### Density and Fermi velocity for a set of crystals that contain aluminium

The table lists the density and Fermi velocity of 7 crystals that contain aluminium. All values were calculated with r2SCAN in VASP 6.6.1.

```
crystal      structure  density (g/cm³)  mean Fermi velocity (×10⁵ m/s)
MgAl3             Cmmm              2.5                           10.60
Al2Pt     antifluorite              8.1                           10.39
Al2Pt           P4/mmm              7.9                            8.44
NbAlRu2         P4/mmm              9.1                            4.73
NbAlCuPt         F-43m             10.5                            4.21
TaAlCoCu          Pmm2             10.1                            3.64
LuAlAu    half-Heusler              9.8                            2.75
```

- Of all entries, NbAlCuPt had the highest density, at 10.5 g/cm³, and MgAl3 the lowest, at 2.5 g/cm³.
- Where the density was higher, the Fermi velocity was mostly lower.
- Not every pair followed it. NbAlCuPt had a higher density than LuAlAu (10.5 g/cm³ against 9.8 g/cm³), but a Fermi velocity of 4.21 ×10⁵ m/s, which was higher than the 2.75 ×10⁵ m/s of LuAlAu.